Distance to the site's neighbours, substitution energy and change in volume per atom of zinc-doped crystals

This table holds calculated values of distance to the site's neighbours, substitution energy and change in volume per atom for 8 zinc-doped crystals. The calculations used SevenNet-0 and were run in SevenNet 0.13.0.

```
crystal     crystal structure                      defect  mean distance to neighbours (Å)  substitution energy (eV)  change in volume (%)
SiC                    P6_3mc  Zn-doped, cell of 32 atoms                           2.0456                      3.74                  1.82
Sc3Al2N5                 R-3m  Zn-doped, cell of 40 atoms                           2.2082                      3.27                  1.11
GaAlP2                   P3m1  Zn-doped, cell of 36 atoms                           2.3949                      0.85                  0.22
AlIn2Sb2As               P3m1  Zn-doped, cell of 24 atoms                           2.6597                      0.12                 −0.45
GaInSb2                 P-4m2  Zn-doped, cell of 32 atoms                           2.6896                      0.00                 −0.58
InAgS2                  I-42d  Zn-doped, cell of 32 atoms                           2.4198                     −0.94                 −0.66
Li4SiGeS6                  Cm  Zn-doped, cell of 36 atoms                           2.3965                      0.84                 −0.81
CdTe                 wurtzite  Zn-doped, cell of 36 atoms                           2.7135                      0.03                 −1.12
```

Zn-doped CdTe reaches the largest distance to the site's neighbours in the table (2.7135 Å), while Zn-doped SiC has the smallest (2.0456 Å). As the distance to the site's neighbours grows, the substitution energy tends to fall, though not in every case. Compare Zn-doped CdTe and Zn-doped InAgS2: the distance to the site's neighbours is 2.7135 Å for Zn-doped CdTe and 2.4198 Å for Zn-doped InAgS2, while the substitution energy is 0.03 eV and −0.94 eV. Against the tendency, the substitution energy of Zn-doped CdTe is higher. All defects are treated as neutral. Their energies refer to exchange of atoms with the pure elements.